**The calculated gap between filled and empty levels and maximum atomic spin moment of a set of point defects in crystals that contain sulfur**

Here are 6 point defects in crystals that contain sulfur, each with its gap between filled and empty levels and maximum atomic spin moment as calculated using PBE+D4 in CP2K. The structures used here come from an earlier relaxation with PBEsol, a different method from the one used for the values.

\begin{tabular}{lrrrr}
\hline
crystal & crystal structure & defect & gap between filled and empty levels (eV) & max. spin moment of an atom (μB) \\
\hline
ZnS & wurtzite & Zn vacancy, cell of 35 atoms & 0.000 & 0.000 \\
Zn2SeS & R3m & Zn vacancy (next to 3 S and 1 Se), cell of 27 atoms & 0.000 & 0.000 \\
Ga4SeS3 & Pm & Ga interstitial, cell of 33 atoms & 0.019 & 0.300 \\
Cd3Hg3Te3Se2S & Cm & Te-on-Hg antisite (site 2 of 2), cell of 36 atoms & 0.034 & 0.000 \\
Cs4Au6S5 & P31m & Au vacancy, cell of 29 atoms & 0.052 & 0.322 \\
In6TeSe3S2 & – & P-doped, sheet, cell of 36 atoms & 0.205 & 0.494 \\
\hline
\end{tabular}

On the whole, crystals with a larger maximum atomic spin moment also have a larger gap between filled and empty levels, though the rule is not strict. The trend is not without exceptions. The maximum atomic spin moment of the Ga interstitial in Ga4SeS3 is larger than that of the Te-on-Hg antisite in Cd3Hg3Te3Se2S, 0.300 μB compared with 0.000 μB, but the gap between filled and empty levels of the Ga interstitial in Ga4SeS3 is smaller: 0.019 eV against 0.034 eV.